Using VASP 6.6.1 with PBE+U, the net spin moment per atom, volume per atom and band gap on the k-point mesh were calculated for 13 crystals that contain boron, and the results are gathered in the table. Zero stands for any gap under 0.1 eV. Whether each of these crystals can be made is not something calculations like these reveal. Some of them exist only on paper.

| crystal | structure | net moment per atom (μB) | volume per atom (Å³) | gap on the k-point mesh (eV) |
|---|---|---|---|---|
| Eu5Ge3B | P6_3/mcm | 4.073 | 28.2 | 0.0 |
| Gd3AuB4 | Immm | 2.759 | 17.0 | 0.0 |
| Gd5Si2B8 | P4/mbm | 2.389 | 14.6 | 0.0 |
| Gd3Ni7B2 | P6_3/mmc | 1.785 | 13.6 | 0.0 |
| GdPd4B4 | P4_2/nmc | 0.804 | 12.5 | 0.0 |
| Li2Mn2B2O7 | P2_1/m | 0.615 | 10.4 | 0.9 |
| FeB2O4F | P1 | 0.208 | 8.7 | 1.9 |
| CsCoB3F12 | Cm | 0.176 | 15.4 | 3.7 |
| Sr2CrB2O7 | P-42_1m | 0.167 | 12.1 | 1.6 |
| Ni4B3BiO10 | Cm | 0.000 | 10.6 | 2.6 |
| CaGdPt2B2 | Pmc2_1 | 0.000 | 17.4 | 0.0 |
| FeBF5 | P4/n | 0.000 | 12.4 | 4.8 |
| SrCo2B2O7 | C2 | 0.000 | 14.9 | 1.7 |

The net spin moment per atom and the band gap on the k-point mesh tend to run counter to each other, with a larger net spin moment per atom generally accompanied by a smaller band gap on the k-point mesh. Still, there are departures from the trend, such as FeB2O4F and CaGdPt2B2. Here FeB2O4F has the larger net spin moment per atom, at 0.208 μB against 0.000 μB, while its band gap on the k-point mesh is larger, at 1.9 eV against 0.0 eV.

The tendency fails for CsCoB3F12 and SrCo2B2O7 too. Here CsCoB3F12 is the one with the larger net spin moment per atom, 0.176 μB as opposed to 0.000 μB, while its band gap on the k-point mesh is larger than that of SrCo2B2O7 (3.7 eV and 1.7 eV). On average, the band gap on the k-point mesh comes to 3.5 eV for the 3 crystals that contain fluorine and to 0.7 eV for the others.